The values in the following table, the electron affinity and minimum direct gap of 8 sheets that contain tellurium, were obtained from HSE06 calculations in VASP. The calculations use crystal structures that had already been relaxed with another method, PBEsol.

| crystal | electron affinity (eV) | minimum direct gap (eV) |
|---|---|---|
| InTe | 3.45 | 2.464 |
| CuTe2Cl | 3.96 | 2.122 |
| CuTe2Br | 3.99 | 2.150 |
| CuTe2I | 4.00 | 2.064 |
| PbSb2Te4 | 4.18 | 1.284 |
| Sc2SnTe4 | 4.22 | 1.557 |
| ScBiTe2Se | 4.37 | 1.431 |
| BiAsTeSe2 | 4.75 | 1.443 |

Among these crystals, PbSb2Te4 has the smallest minimum direct gap, 1.284 eV, and InTe the largest, 2.464 eV. Crystals with a larger minimum direct gap tend to have a smaller electron affinity.

BiAsTeSe2 and PbSb2Te4 provide a counterexample. The minimum direct gap of BiAsTeSe2 is larger (1.443 eV against 1.284 eV), but the electron affinity of BiAsTeSe2 is larger (4.75 eV against 4.18 eV). The 3 crystals that contain copper have a mean minimum direct gap of 2.112 eV, against 1.636 eV for the others.